We calculated the minimum direct gaps of 9 crystals of space group Pnma with PBEsol+D3(BJ). The calculations used GPAW. The table gives the results. Structural relaxation was done separately, with PBE. The mean atomic mass comes from the chemical formula, not from the calculations.

```
crystal  mean atomic mass (u)  minimum direct gap (eV)
CaCO3                   20.02                     4.69
BaCO3                   39.47                     4.22
SrI2                   113.81                     3.67
CsI3                   128.40                     1.92
KNaTe                   63.23                     1.87
BiSeCl                 107.80                     1.47
BiSbSe3                113.53                     0.88
Bi2Se3                 130.97                     0.87
Bi2Te3                 160.15                     0.64
```

The minimum direct gap ranges from 0.64 eV for Bi2Te3 to 4.69 eV for CaCO3. In most cases, a higher mean atomic mass goes with a smaller minimum direct gap. Compare SrI2 with KNaTe. The mean atomic mass of SrI2 is higher, at 113.81 u against 63.23 u. But its minimum direct gap is larger, at 3.67 eV against 1.87 eV. Another exception involves CsI3 and BiSeCl. CsI3 has the higher mean atomic mass, with 128.40 u compared with 107.80 u for BiSeCl. Even so, its minimum direct gap of 1.92 eV is larger than the 1.47 eV of BiSeCl. For the 4 crystals that contain bismuth, the minimum direct gap averages 0.96 eV. The remaining crystals average 3.27 eV.